## Ionisation energy, minimum direct gap and electron affinity of films that contain chlorine

So what we're looking at is ionisation energy, minimum direct gap and electron affinity for 9 films that contain chlorine, all calculated with PBE in SIESTA.

```
crystal           crystal structure                    film  ionisation energy (eV)  minimum direct gap (eV)  electron affinity (eV)
K3BrCl2(11-20)                P-6m2                   8.9 Å                     5.5                    4.462                     1.1
SrCl2(110)                 fluorite                  22.0 Å                     6.0                    4.864                     1.1
InCl(001)                         –  9 Å, In at the surface                     5.2                    2.031                     3.2
CsCl(001)                 rock salt                   7.1 Å                     5.6                    5.177                     0.4
Cd2PCl(11-20)                  P3m1                   8.6 Å                     5.2                    1.038                     4.2
Cs2PbCl6(110)                 Fm-3m                   7.6 Å                     7.0                    1.558                     5.5
Na3Ag2Cl5(11-20)               R-3m                   4.0 Å                     6.2                    3.343                     2.8
KClO3(100)                     Pnma                   6.9 Å                     6.5                    5.363                     1.2
BaHCl(100)                   P4/nmm                   6.6 Å                     4.3                    4.099                     0.5
```

A crystal with a larger electron affinity here usually has a smaller minimum direct gap, though it isn't a strict rule. Against the trend, KClO3(100) has a larger electron affinity than BaHCl(100), 1.2 eV against 0.5 eV, and a minimum direct gap that is larger, 5.363 eV against 4.099 eV. For electron affinity, the two ends are Cs2PbCl6(110) at 5.5 eV and CsCl(001) at 0.4 eV.